### Crystals that contain oxygen, density, mean nearest-neighbour distance and band gap

For 6 crystals that contain oxygen, we calculated the density, mean nearest-neighbour distance and band gap with PBE, using VASP 6.6.1. The results are collected in the following table. The mean atomic mass is taken from the formula of each crystal rather than from the calculations.

| crystal | density (g/cm³) | mean atomic mass (u) | mean nearest-neighbour distance (Å) | band gap (eV) |
|---|---|---|---|---|
| Re2PbO6 (R-3m) | 9.153 | 75 | 2.00 | 0.0 |
| Hf3NbO8 (C2/m) | 8.344 | 63 | 2.07 | 0.0 |
| TaHO3 (R-3) | 6.179 | 46 | 1.64 | 2.8 |
| HfNbSi2O8 (P2) | 5.688 | 38 | 1.84 | 0.0 |
| BeO (P4_2/mnm) | 2.845 | 13 | 1.63 | 7.1 |
| Na3CoO3 (I-43m) | 2.635 | 25 | 2.03 | 0.7 |

Crystals with a larger band gap mostly have a smaller mean nearest-neighbour distance. Na3CoO3 and HfNbSi2O8 go against this tendency. With a band gap of 0.7 eV, Na3CoO3 is above HfNbSi2O8 (0.0 eV), while the mean nearest-neighbour distance of Na3CoO3, 2.03 Å, is larger than that of HfNbSi2O8, 1.84 Å.

The band gaps here come from PBE, which usually gives values below the measured ones.